We calculate the density and volume per atom of 12 crystals of four elements with SevenNet-l3i5+D3(BJ), using SevenNet 0.13.0, and collect the results in the table below. The column with the mean atomic mass follows from the formula and does not depend on the calculations.

```
crystal      structure  density (g/cm³)  volume per atom (Å³)  mean atomic mass (u)
KNaCoF4           I4mm             3.24                 14.42                 28.14
Al2SiGeO7           Cm             3.82                 10.54                 24.24
AlGa5AsP5           Cm             4.01                 20.91                 50.45
Sr2ZrTiO6         I4/m             5.22                 13.05                 41.03
Ba3CaZr4O12      P-42m             5.70                 14.70                 50.45
ZrTiNb2O8        P-42m             5.85                 10.72                 37.74
Mo4TeSeS6           Pm             5.86                 18.48                 65.23
Ba2ZrTiO6         Pmm2             5.96                 14.20                 50.97
La2LuAlO6           Pm             6.55                 14.60                 57.58
Hf2TiSiO8        I-4m2             6.77                 11.47                 46.74
BiSb3Te4Se2         Cm             6.85                 30.14                124.26
GeSnBi2O7         Imma             8.38                 12.99                 65.57
```

GeSnBi2O7 has the highest density in the table, 8.38 g/cm³, and KNaCoF4 has the lowest, 3.24 g/cm³. In general, a higher mean atomic mass goes with a higher density in this table.

Compare AlGa5AsP5 and ZrTiNb2O8: the mean atomic mass is 50.45 u for AlGa5AsP5 and 37.74 u for ZrTiNb2O8, while the density is 4.01 g/cm³ and 5.85 g/cm³. So AlGa5AsP5 has the higher mean atomic mass but a lower density. The volume per atom decides the comparison here. It reaches 20.91 Å³ in AlGa5AsP5 but only 10.72 Å³ in ZrTiNb2O8, so AlGa5AsP5 ends up less dense even with its heavier atoms. Compare Mo4TeSeS6 with GeSnBi2O7. Their mean atomic masses almost match, at 65.23 u and 65.57 u, while their densities differ clearly, at 5.86 g/cm³ and 8.38 g/cm³.